Calculated values of Poisson's ratio, volume per atom and longitudinal speed of sound for crystals that contain tantalum

The table lists the Poisson's ratio, volume per atom and longitudinal speed of sound of 9 crystals that contain tantalum, calculated with PET-MAD-S 1.6 in UPET. Unlike the other columns, the mean atomic mass came from the formula rather than from the calculations.

```
crystal,structure,Poisson's ratio,volume per atom (Å³),mean atomic mass (u),longitudinal speed of sound (km/s)
TiTaRe2,P2/m,0.3166,15.677,150.31,4.38
Ta3WC2,P-3m1,0.2923,13.437,125.12,5.31
TaWCN,R3m,0.3532,10.759,97.70,5.23
TaNbAsP,Pm,0.2466,16.647,94.94,5.60
TaNbSiGe,Pmmm,0.3273,16.405,93.64,5.06
HfTaNbC3,Imm2,0.2317,11.501,81.40,6.40
TaNbN2,P-6m2,0.2139,10.631,75.47,6.53
BaTaO3,cubic perovskite,0.2622,13.647,73.26,5.89
TaNb2C3,Cm,0.3402,11.644,67.13,5.96
```

Where the longitudinal speed of sound was higher, the mean atomic mass was usually lower. Against this, Ta3WC2 had a higher longitudinal speed of sound than TaNbSiGe (5.31 km/s and 5.06 km/s), while its mean atomic mass was higher (125.12 u and 93.64 u). Likewise, HfTaNbC3 showed the higher longitudinal speed of sound (6.40 km/s, compared with 5.89 km/s for BaTaO3), while its mean atomic mass was higher (81.40 u, compared with 73.26 u). The longitudinal speed of sound was highest for TaNbN2, with 6.53 km/s, and lowest for TiTaRe2, with 4.38 km/s. The 5 crystals that contain niobium had a mean longitudinal speed of sound of 5.91 km/s. The others had a mean of 5.20 km/s.